Table of crystals of three elements with density, formation energy and mean nearest-neighbour distance

The table below lists the density, formation energy and mean nearest-neighbour distance of 9 crystals of three elements, all calculated with rev-vdW-DF2 in VASP 6.6.1.

```
crystal   structure  density (g/cm³)  formation energy (eV/atom)  mean nearest-neighbour distance (Å)
ZnCuO2       P4/nmm            5.412                      -0.857                                 1.97
MoSnS4        P-6m2            4.747                      -0.527                                 2.51
TiMo3Se8      P-6m2            6.439                      -0.758                                 2.55
W2MoSi6        C222            8.613                      -0.313                                 2.57
WSnSe4         P3m1            7.249                      -0.209                                 2.64
Sn2SeS           Cm            5.554                      -0.531                                 2.70
ReMoTe4      P2_1/m            8.582                      -0.094                                 2.71
CdPb2Cl6       P3m1            4.772                      -1.225                                 2.83
Cd2TeSe        P4mm            6.963                      -0.349                                 2.93
```

The highest formation energy in the table belongs to ReMoTe4 (-0.094 eV/atom). The lowest belongs to CdPb2Cl6 (-1.225 eV/atom). There is a general tendency for the formation energy to be higher when the density is higher, but it is a tendency, not a strict rule. ZnCuO2 and MoSnS4 go against the trend. The density is higher for ZnCuO2 (5.412 g/cm³ versus 4.747 g/cm³), but the formation energy of ZnCuO2 (-0.857 eV/atom) is lower than that of MoSnS4 (-0.527 eV/atom).